Calculations with PET-OMAD-S in UPET 0.3.1 provided the lattice parameter b, maximum zone-centre phonon frequency without LO shift and lattice parameter a of 12 crystals of space group Immm that contain nitrogen, which are presented in the following table.

```
crystal     b (Å)  max. phonon at Γ, no LO shift (cm⁻¹)  a (Å)
La3Ge2N3O4  3.849                                 816.9  3.832
InBi2N3     4.995                                 382.3  3.432
YIn2N3      4.797                                 504.3  3.343
YSc2In2N5   4.681                                 604.4  3.282
ZrHf4N5     4.507                                 567.8  3.187
Hf3AlN2     5.147                                 517.6  3.183
Zr2Nb3CN4   4.431                                 646.4  3.152
Hf2Nb3CN4   4.401                                 678.4  3.134
Nb5C2N3     4.386                                 665.9  3.111
Sc3Al2N5    4.388                                 699.5  3.031
YAl2N3      4.557                                 652.8  3.029
Ti4NbN5     4.243                                 600.6  2.990
```

The highest maximum zone-centre phonon frequency without LO shift in the table belongs to La3Ge2N3O4, with 816.9 cm⁻¹. At the other end of the range lies InBi2N3, with 382.3 cm⁻¹. Crystals with a higher maximum zone-centre phonon frequency without LO shift tend to have a smaller lattice parameter b, although the trend is not without exceptions. An exception is Hf2Nb3CN4. Its maximum zone-centre phonon frequency without LO shift (678.4 cm⁻¹) is higher than that of Ti4NbN5 (600.6 cm⁻¹), yet its lattice parameter b, 4.401 Å, is larger than the 4.243 Å of Ti4NbN5. Averaged over the 3 crystals that contain indium, the maximum zone-centre phonon frequency without LO shift is 497.0 cm⁻¹. The remaining crystals average 649.5 cm⁻¹.